## Results for crystals that contain vanadium: mean nearest-neighbour distance and shear modulus

This entry records the mean nearest-neighbour distance and shear modulus of 15 crystals that contain vanadium. The values came from PBE calculations run in GPAW. The mean atomic mass was added from the formula and did not come from the calculations.

```
crystal               mean nearest-neighbour distance (Å)  shear modulus (GPa)  mean atomic mass (u)
CaV2O6 (Fm-3m)                                       1.96                  106                 26.44
VGaC2 (P6_3mc)                                       1.92                   58                 36.17
LuYV2O8 (I-4)                                        1.84                   58                 41.15
NbVC2 (P4/mmm)                                       2.16                  205                 41.97
VAlFe2 (Heusler)                                     2.48                  138                 47.40
TaVAl6 (Cmmm)                                        2.69                  100                 49.22
Na4VSbAs4 (I222)                                     2.66                    9                 56.44
CaV2As2 (P-3m1)                                      2.59                   35                 58.36
Ta2VSi6 (C222)                                       2.54                  140                 64.59
VWSi2Ge2 (Cmmm)                                      2.62                  141                 72.70
TaVP2 (Imm2)                                         2.45                  112                 73.46
Ta2VC3 (P-3m1)                                       2.18                  206                 74.81
VRu (CsCl type)                                      2.60                   78                 76.01
VRuSb (half-Heusler)                                 2.61                   48                 91.26
V2RuW (Heusler)                                      2.64                  116                 96.70
```

In this table, knowing the shear modulus of a crystal said little about its mean nearest-neighbour distance.

The calculations left open whether each of these crystals can be made. Some were only ever described on paper.